Computed density, formation energy and mean nearest-neighbour distance for crystals that contain selenium

Listed below are 12 crystals that contain selenium together with their density, formation energy and mean nearest-neighbour distance. These values were obtained from PBE+D3(BJ) calculations in VASP 6.6.1. Unlike the other columns, the mean atomic mass derives from the chemical formula alone.

| crystal | structure | mean atomic mass (u) | density (g/cm³) | formation energy (eV/atom) | mean nearest-neighbour distance (Å) |
|---|---|---|---|---|---|
| SeS3 | P3_121 | 43.79 | 3.01 | -0.0373 | 2.118 |
| Bi8TeSe5 | P2/m | 156.74 | 8.54 | -0.2540 | 2.973 |
| Ga2Tl2TeSe3 | P3m1 | 114.09 | 6.63 | -0.2571 | 2.632 |
| Pt2Se3S | P-3m1 | 109.86 | 9.55 | -0.3898 | 2.489 |
| Pt3SnSe6S2 | P2/m | 103.49 | 8.27 | -0.3930 | 2.487 |
| TiSn3Se8 | C2/m | 86.31 | 5.90 | -0.5166 | 2.661 |
| BiSbSe2I2 | Pmn2_1 | 123.75 | 6.56 | -0.5292 | 2.873 |
| Ta2AlBiSe8 | P2 | 102.47 | 7.14 | -0.5821 | 2.573 |
| V2TeSe3 | P3m1 | 77.73 | 6.46 | -0.5867 | 2.509 |
| MoSeS | P6_3mc | 68.99 | 6.22 | -0.8387 | 2.444 |
| Sc4Bi2Te8Se | Cm | 113.17 | 6.29 | -0.8828 | 2.863 |
| Hf4Se3S5 | Cm | 92.60 | 6.78 | -1.5585 | 2.562 |

The highest formation energy in the table belongs to SeS3 (-0.0373 eV/atom). The lowest belongs to Hf4Se3S5 (-1.5585 eV/atom). No clear relation between formation energy and mean atomic mass is apparent in this table.